The table below lists the minimum direct gaps of 14 crystals of space group R3m, calculated with PBE+D4 in CP2K. The crystal structures had previously been relaxed with PBEsol. The mean atomic mass listed in the table follows from the composition and requires no calculation.

\begin{tabular}{lrr}
\hline
crystal & mean atomic mass (u) & minimum direct gap (eV) \\
\hline
Zn5Te3S2 & 77.4 & 0.4 \\
MgCd4Te2Se3 & 96.6 & 0.4 \\
Al2Ga3Sb5 & 87.2 & 0.4 \\
Al5Sb4As & 69.7 & 0.4 \\
ZnGaTlO4 & 57.6 & 0.5 \\
ZnCdSe2 & 83.9 & 0.7 \\
ZnCdTe2 & 108.2 & 0.8 \\
Al2Ga3As5 & 63.8 & 0.9 \\
KSe3I & 80.6 & 0.9 \\
AlIn3P4 & 61.9 & 1.1 \\
MgZn3O4 & 35.6 & 1.1 \\
CdZnS2 & 60.5 & 1.4 \\
Al2Ga3P5 & 41.8 & 1.9 \\
KIO3 & 42.8 & 2.1 \\
\hline
\end{tabular}

Descending the group, the minimum direct gap declines steadily (Al2Ga3P5 1.9 eV, Al2Ga3As5 0.9 eV, Al2Ga3Sb5 0.4 eV). In general, a larger minimum direct gap is accompanied by a lower mean atomic mass. Not all crystals follow this pattern. The minimum direct gap is larger for ZnCdTe2 (0.8 eV) than for Zn5Te3S2 (0.4 eV), whereas the mean atomic mass of ZnCdTe2 (108.2 u) is higher than that of Zn5Te3S2 (77.4 u). KSe3I and ZnGaTlO4 likewise do not follow the tendency. With 0.9 eV, the minimum direct gap of KSe3I is larger than the 0.5 eV of ZnGaTlO4, but its mean atomic mass (80.6 u) is higher than that of ZnGaTlO4 (57.6 u).